For 8 films that contain lead, the table gives the ionisation energy, surface energy and minimum direct gap. These are calculated values, obtained with PBE in GPAW 26.7.0.

```
crystal          crystal structure    film  ionisation energy (eV)  surface energy (J/m²)  minimum direct gap (eV)
Na6PbO5(100)                  I4mm  11.7 Å                     3.6                    0.8                    0.232
K2SiPbTe4(010)                C2/m   8.4 Å                     4.5                   -0.1                    1.256
MgPbTeSe(11-20)                R3m   6.4 Å                     4.7                    0.4                    0.774
SnPbTe3(11-20)                 R3m   6.5 Å                     4.7                    0.2                    0.474
SrPbCl4(11-20)                R-3m   7.5 Å                     6.3                    0.2                    3.498
PbF2(111)                 fluorite   3.5 Å                     6.8                    0.3                    4.272
PbClF(11-20)              P6_3/mmc   8.5 Å                     6.8                    0.2                    3.842
PbSb2O6(11-20)               P-31m   8.1 Å                     7.2                    0.9                    2.270
```

The minimum direct gap is largest for PbF2(111), with 4.272 eV, and smallest for Na6PbO5(100), with 0.232 eV. The minimum direct gap and the ionisation energy tend to move in the same direction here, so crystals with a larger minimum direct gap generally have a higher ionisation energy. One exception is K2SiPbTe4(010), with a minimum direct gap of 1.256 eV and an ionisation energy of 4.5 eV, compared with SnPbTe3(11-20), with a minimum direct gap of 0.474 eV and an ionisation energy of 4.7 eV. Its minimum direct gap is larger, but its ionisation energy is lower. Taking only the 3 crystals that contain tellurium, the mean minimum direct gap is 0.835 eV. The remaining crystals average 2.823 eV.